### Crystals of space group P-6m2: effective hole mass and effective electron mass

We calculated the effective hole mass and effective electron mass of 6 crystals of space group P-6m2 with LDA. The calculations were run in Quantum ESPRESSO. The results are in the table. The relaxation of the structures was done beforehand, with PBE+D3(BJ). The mean atomic mass follows from the formula alone. It is not a result of the calculations.

```
crystal  mean atomic mass (u)  hole mass (mₑ)  electron mass (mₑ)
Al2PN                      25             1.2               0.128
MoSeS                      69             0.9               0.631
WMo3S8                     61             0.7               0.559
W2Te3Se                   138             0.6               0.452
GaSe                       74             0.2               0.085
B4PN3                      15             0.1               0.071
```

There is a trend in the table. Crystals with a larger effective electron mass tend to have a larger effective hole mass. WMo3S8 does not fit the trend when compared with Al2PN. It has the larger effective electron mass of the two (0.559 mₑ and 0.128 mₑ). However, its effective hole mass is smaller (0.7 mₑ and 1.2 mₑ). The largest effective electron mass belongs to MoSeS, with 0.631 mₑ. The smallest effective electron mass belongs to B4PN3, with 0.071 mₑ.